The table below lists the surface energy, work function and mean nearest-neighbour distance of 12 films with (11-20) faces that contain silicon, all calculated with PBE in VASP.

| crystal | crystal structure | film | surface energy (J/m²) | work function (eV) | mean nearest-neighbour distance (Å) |
|---|---|---|---|---|---|
| SiC3(11-20) | R3m | 8.5 Å | 1.96 | 4.916 | 1.59 |
| Co2NiSi6(11-20) | P-3m1 | 3.8 Å | 1.50 | 4.685 | 2.29 |
| Ni2PtSi6(11-20) | P-3m1 | 7.9 Å | 0.97 | 4.697 | 2.36 |
| TaSiC2(11-20) | P3m1 | 8.0 Å | 1.82 | 4.079 | 1.92 |
| Pt2Si3(11-20) | P6_3/mmc | 5.9 Å | 1.18 | 4.867 | 2.40 |
| CoNiPt2Si2(11-20) | R3m | 7.7 Å | 1.84 | 4.998 | 2.29 |
| Co2NiSiGe(11-20) | P-6m2 | 3.8 Å | 1.50 | 4.581 | 2.30 |
| SiC(11-20) | P3m1 | 9.3 Å | 2.54 | 4.786 | 1.74 |
| TiSiC2(11-20) | P3m1 | 4.8 Å | 2.09 | 4.175 | 1.89 |
| MoSiC2(11-20) | R3m | 6.2 Å | 1.84 | 4.557 | 1.88 |
| SrZnAlSi2(11-20) | P3m1 | 4.2 Å | 0.76 | 4.079 | 2.59 |
| CoIrSi4(11-20) | R-3m | 3.9 Å | 1.40 | 4.839 | 2.29 |

The surface energy ranges from 0.76 J/m² for SrZnAlSi2(11-20) up to 2.54 J/m² for SiC(11-20). In most of the table, the surface energy falls as the mean nearest-neighbour distance rises, so that a larger mean nearest-neighbour distance tends to come with a lower surface energy.

One exception: CoNiPt2Si2(11-20) has a larger mean nearest-neighbour distance than TaSiC2(11-20) (2.29 Å against 1.92 Å), while its surface energy is higher (1.84 J/m² against 1.82 J/m²). The mean surface energy is 2.05 J/m² for the 5 crystals that contain carbon and 1.31 J/m² for all the others.